The formation energy, density and volume per atom listed here for 14 crystals of space group Pm-3m are calculated values (SevenNet-l3i5, SevenNet). Mean atomic masses come from the chemical formulas, not from the calculations.

| crystal | formation energy (eV/atom) | density (g/cm³) | volume per atom (Å³) | mean atomic mass (u) |
|---|---|---|---|---|
| ZnCu3O4 | -0.641 | 6.89 | 9.640 | 40.0 |
| NbMo3N4 | -0.315 | 8.66 | 10.466 | 54.6 |
| GaNi3C | -0.110 | 7.97 | 10.742 | 51.6 |
| Mn3GaN | -0.358 | 7.66 | 10.783 | 49.7 |
| Co3SnC | -0.025 | 9.00 | 11.348 | 61.5 |
| Zr4C3N | -1.111 | 6.64 | 12.975 | 51.9 |
| ZnCd3O4 | -1.023 | 7.46 | 12.986 | 58.3 |
| CoNi3Si8 | -0.398 | 4.83 | 13.157 | 38.3 |
| GaW3C | 0.247 | 14.55 | 14.450 | 126.7 |
| Ti3InN | -0.914 | 6.10 | 14.842 | 54.5 |
| Y4PN3 | -1.455 | 5.24 | 16.972 | 53.6 |
| Y3GaC | -0.515 | 5.01 | 23.121 | 69.7 |
| Y3AlC | -0.459 | 4.33 | 23.427 | 61.1 |
| Sr4Te3Se | -1.803 | 4.64 | 36.360 | 101.5 |

Of all entries, Sr4Te3Se reaches the largest volume per atom, 36.360 Å³, while ZnCu3O4 has the smallest volume per atom, 9.640 Å³. Crystals with a higher density tend to have a smaller volume per atom. The tendency fails for GaW3C compared with ZnCu3O4. Its density is higher (14.55 g/cm³ against 6.89 g/cm³), but its volume per atom is larger (14.450 Å³ against 9.640 Å³). Although its atoms take up more room, GaW3C is denser than ZnCu3O4. The reason is the mean atomic mass, 126.7 u for GaW3C against 40.0 u for ZnCu3O4, since density is mean atomic mass over volume per atom. Crystals that contain yttrium (3 in the table) average 21.173 Å³ in volume per atom, while the others average 14.341 Å³.